Each row of the table is one of 6 caesium vacancies in crystals that contain chlorine, and the columns give the maximum gap near the Fermi level and maximum atomic spin moment. All values come from calculations with PBEsol, run in GPAW 26.7.0.

```
crystal   crystal structure                                      defect  max. gap near the Fermi level (eV)  max. spin moment of an atom (μB)
CsCl              rock salt                Cs vacancy, cell of 31 atoms                                4.98                              0.05
Cs5RbCl6              P-3m1  Cs vacancy (site 1 of 3), cell of 35 atoms                                4.94                              0.05
Cs2HfCl6              Fm-3m                Cs vacancy, cell of 35 atoms                                4.07                              0.02
Cs2PtCl6              Fm-3m                Cs vacancy, cell of 35 atoms                                1.90                              0.10
Cs2PdCl4             P4/mmm                Cs vacancy, cell of 27 atoms                                1.80                              0.14
CsNiCl3            P6_3/mmc                Cs vacancy, cell of 29 atoms                                0.79                              1.31
```

The Cs vacancy in CsCl has the largest maximum gap near the Fermi level in this set, 4.98 eV, while the Cs vacancy in CsNiCl3 has the smallest, 0.79 eV. As a general tendency, the maximum atomic spin moment is smaller where the maximum gap near the Fermi level is larger. The Cs vacancy in CsCl and the Cs vacancy in Cs2HfCl6 go against this tendency. The maximum gap near the Fermi level of the Cs vacancy in CsCl (4.98 eV) is larger than that of the Cs vacancy in Cs2HfCl6 (4.07 eV), yet its maximum atomic spin moment (0.05 μB) is larger than the maximum atomic spin moment of the Cs vacancy in Cs2HfCl6 (0.02 μB).